Results for crystals with the cubic perovskite structure that contain oxygen: lattice parameter a, density and minimum direct gap

For 10 crystals with the cubic perovskite structure that contain oxygen, the table reports the lattice parameter a, density and minimum direct gap as calculated with rSCAN in VASP.

| crystal | a (Å) | density (g/cm³) | minimum direct gap (eV) |
|---|---|---|---|
| SrHfO3 | 4.0992 | 7.57 | 4.67 |
| CaZrO3 | 4.1082 | 4.29 | 4.20 |
| SrZrO3 | 4.1445 | 5.29 | 4.18 |
| KTaO3 | 3.9915 | 7.00 | 3.25 |
| HfPbO3 | 4.1148 | 10.34 | 2.93 |
| GeSnO3 | 4.0105 | 6.16 | 2.73 |
| SrTiO3 | 3.9075 | 5.11 | 2.58 |
| KNbO3 | 4.0255 | 4.58 | 2.42 |
| BaTiO3 | 4.0029 | 6.04 | 2.27 |
| BaSnO3 | 4.1393 | 7.12 | 1.96 |

No clear pattern connects the lattice parameters a in this table with the densities. In the series SrTiO3 5.11 g/cm³, SrZrO3 5.29 g/cm³, SrHfO3 7.57 g/cm³, one element moves down its group of the periodic table, and the density rises at each step. The density ranges from 4.29 g/cm³ for CaZrO3 to 10.34 g/cm³ for HfPbO3. CaZrO3 and HfPbO3 have nearly the same lattice parameter a (4.1082 Å and 4.1148 Å) but clearly different densities (4.29 g/cm³ and 10.34 g/cm³).